## Table of electron affinity and band gap for films that contain oxygen

Below are the electron affinity and band gap for 17 films that contain oxygen. I computed every value with r2SCAN in VASP. The crystal structures had been relaxed with PBEsol before these calculations.

| crystal | crystal structure | film | electron affinity (eV) | band gap (eV) |
|---|---|---|---|---|
| SrZrO3(100) | Pnma | 5.8 Å | 1.407 | 3.875 |
| Y2ScAlO6(11-20) | P-6m2 | 7.0 Å | 1.632 | 3.699 |
| Al5InO9(0001) | – | 13 Å, In at the surface | 2.097 | 2.463 |
| ZrO2(010) | Pnma | 6.0 Å | 2.209 | 5.509 |
| AlPO4(001) | P2_1 | 4.5 Å | 2.310 | 6.396 |
| Sc2BiBrO4(101) | – | 7 Å, O at the surface | 2.329 | 3.239 |
| AgAsO2(001) | C2 | 12.6 Å | 2.689 | 2.559 |
| K2SeCl2O5(010) | – | 11 Å, Se at the surface | 3.534 | 2.644 |
| CuBiTeO(100) | P4/nmm | 8.0 Å | 3.627 | 0.238 |
| TaNO(001) | C2/m | 6.4 Å | 3.937 | 2.300 |
| MgGaInO4(11-20) | R3m | 6.7 Å | 4.025 | 2.324 |
| MnWO4(001) | P2/c | 10.0 Å | 4.148 | 1.500 |
| Al2SiGeO7(010) | Cm | 7.8 Å | 4.195 | 3.568 |
| HfTiO4(100) | C2/m | 12.1 Å | 4.310 | 3.425 |
| Ta2FeO6(100) | P4_2/mnm | 4.8 Å | 4.810 | 0.414 |
| CdO(110) | zinc blende | 7.2 Å | 5.021 | 0.871 |
| AgIO4(100) | I-42m | 13.0 Å | 6.474 | 0.385 |

Of all rows, AlPO4(001) shows the largest band gap, at 6.396 eV. The smallest band gap belongs to CuBiTeO(100), at 0.238 eV. Where the electron affinity is larger, the band gap is usually smaller. The rule is not strict. One exception is Al2SiGeO7(010): its electron affinity is larger than that of Al5InO9(0001) (4.195 eV against 2.097 eV), yet its band gap is larger (3.568 eV against 2.463 eV). Averaged over the 4 crystals that contain aluminium, the band gap is 4.032 eV. For the rest it is 2.253 eV.